Calculations with PET-OMat-S in UPET 0.3.1 provide the mean nearest-neighbour distance and minimum optical phonon frequency of the 16 crystals that contain manganese shown in the table below. The column of mean atomic mass is obtained from the formula of each crystal rather than from the calculations.

```json
[
  {"crystal": "MnFe2Pt9", "structure": "P4/mmm", "mean atomic mass (u)": 160.20, "mean nearest-neighbour distance (Å)": 2.752, "min. optical phonon at Γ (cm⁻¹)": 58.29},
  {"crystal": "CaMnZn", "structure": "P4/nmm", "mean atomic mass (u)": 53.47, "mean nearest-neighbour distance (Å)": 2.766, "min. optical phonon at Γ (cm⁻¹)": 96.59},
  {"crystal": "MnCrSbP", "structure": "P3m1", "mean atomic mass (u)": 64.92, "mean nearest-neighbour distance (Å)": 2.472, "min. optical phonon at Γ (cm⁻¹)": 153.63},
  {"crystal": "Mn3Ge", "structure": "Cu3Au type", "mean atomic mass (u)": 59.36, "mean nearest-neighbour distance (Å)": 2.585, "min. optical phonon at Γ (cm⁻¹)": 200.43},
  {"crystal": "PrMnSO2", "structure": "P4/mmm", "mean atomic mass (u)": 51.98, "mean nearest-neighbour distance (Å)": 2.247, "min. optical phonon at Γ (cm⁻¹)": -199.96},
  {"crystal": "Ba2Mn2BiSb3", "structure": "I4mm", "mean atomic mass (u)": 119.85, "mean nearest-neighbour distance (Å)": 3.075, "min. optical phonon at Γ (cm⁻¹)": -110.59},
  {"crystal": "MnTl2CoI6", "structure": "P-3m1", "mean atomic mass (u)": 128.40, "mean nearest-neighbour distance (Å)": 2.968, "min. optical phonon at Γ (cm⁻¹)": -31.70},
  {"crystal": "MnGa2Pt4Re", "structure": "R-3m", "mean atomic mass (u)": 145.11, "mean nearest-neighbour distance (Å)": 2.642, "min. optical phonon at Γ (cm⁻¹)": 33.26},
  {"crystal": "HfMnP", "structure": "P4/nmm", "mean atomic mass (u)": 88.13, "mean nearest-neighbour distance (Å)": 2.480, "min. optical phonon at Γ (cm⁻¹)": 112.62},
  {"crystal": "Zr2MnMoB8", "structure": "Pmmm", "mean atomic mass (u)": 34.98, "mean nearest-neighbour distance (Å)": 2.000, "min. optical phonon at Γ (cm⁻¹)": 138.85},
  {"crystal": "MnPd4", "structure": "I4/mmm", "mean atomic mass (u)": 96.12, "mean nearest-neighbour distance (Å)": 2.713, "min. optical phonon at Γ (cm⁻¹)": 82.66},
  {"crystal": "SrCaMn2Bi4", "structure": "P4mm", "mean atomic mass (u)": 134.19, "mean nearest-neighbour distance (Å)": 3.099, "min. optical phonon at Γ (cm⁻¹)": -48.98},
  {"crystal": "Mn2Fe2Ni3Pt", "structure": "Amm2", "mean atomic mass (u)": 74.09, "mean nearest-neighbour distance (Å)": 2.532, "min. optical phonon at Γ (cm⁻¹)": 106.15},
  {"crystal": "Mn2NiSeS2", "structure": "P3m1", "mean atomic mass (u)": 51.94, "mean nearest-neighbour distance (Å)": 2.441, "min. optical phonon at Γ (cm⁻¹)": 74.30},
  {"crystal": "Mg2VMnO6", "structure": "P4/mmm", "mean atomic mass (u)": 25.05, "mean nearest-neighbour distance (Å)": 2.001, "min. optical phonon at Γ (cm⁻¹)": -239.99},
  {"crystal": "TiMn2MoO6", "structure": "R3", "mean atomic mass (u)": 34.97, "mean nearest-neighbour distance (Å)": 2.007, "min. optical phonon at Γ (cm⁻¹)": 143.68}
]
```

As a rule, though with some exceptions, the crystals with a larger mean nearest-neighbour distance are also those with a higher mean atomic mass. CaMnZn departs from this trend. Its mean nearest-neighbour distance is larger than that of HfMnP (2.766 Å against 2.480 Å), yet its mean atomic mass is lower (53.47 u against 88.13 u). A similar exception is presented by Ba2Mn2BiSb3 and MnFe2Pt9. Of the two, Ba2Mn2BiSb3 has the larger mean nearest-neighbour distance (3.075 Å and 2.752 Å, respectively), while its mean atomic mass of 119.85 u is nonetheless lower than the value of 160.20 u obtained for MnFe2Pt9. The mean nearest-neighbour distance ranges from 2.000 Å for Zr2MnMoB8 to 3.099 Å for SrCaMn2Bi4. Where the table lists a negative phonon frequency, the frequency is in fact imaginary, and the structure cannot be regarded as stable in this form.